The table lists the density of states near the Fermi level and mean nearest-neighbour distance of 11 films with (11-20) faces that contain gold, all calculated with PBE in SIESTA 5.4.2.

| crystal | crystal structure | film | DOS within 0.2 eV of the Fermi level (states/eV per atom) | mean nearest-neighbour distance (Å) |
|---|---|---|---|---|
| AuPd(11-20) | – | 8 Å, Au at the surface | 0.91 | 2.7570 |
| CuAu2Pd3(11-20) | – | 8 Å, Cu at the surface | 0.88 | 2.6481 |
| AuPdSnPb(11-20) | – | 8 Å, Pb at the surface | 0.64 | 2.7983 |
| NiAuSn2(11-20) | P-3m1 | 10.4 Å | 0.63 | 2.6320 |
| AuPdSn2(11-20) | – | 8 Å, Sn at the surface | 0.62 | 2.7677 |
| InAuPdSn(11-20) | – | 8 Å, In at the surface | 0.53 | 2.7688 |
| ZnAu2Pd3(11-20) | – | 8 Å, Zn at the surface | 0.45 | 2.6866 |
| Ag2Au3Hg(11-20) | – | 9 Å, Hg at the surface | 0.33 | 2.8668 |
| ZnAg2Au3(11-20) | – | 9 Å, Zn at the surface | 0.32 | 2.7895 |
| AgAu(11-20) | R-3m | 7.3 Å | 0.31 | 2.8797 |
| MgAg2Au3(11-20) | – | 9 Å, Mg at the surface | 0.31 | 2.8513 |

For the density of states near the Fermi level, the mean is 0.32 states/eV per atom over the 4 crystals that contain silver and 0.67 states/eV per atom over all others. Crystals with a higher density of states near the Fermi level mostly have a smaller mean nearest-neighbour distance. AuPdSnPb(11-20) and ZnAu2Pd3(11-20) go against the tendency. With 0.64 states/eV per atom against 0.45 states/eV per atom, the density of states near the Fermi level of AuPdSnPb(11-20) is higher, while its mean nearest-neighbour distance, 2.7983 Å, is larger than that of ZnAu2Pd3(11-20), 2.6866 Å.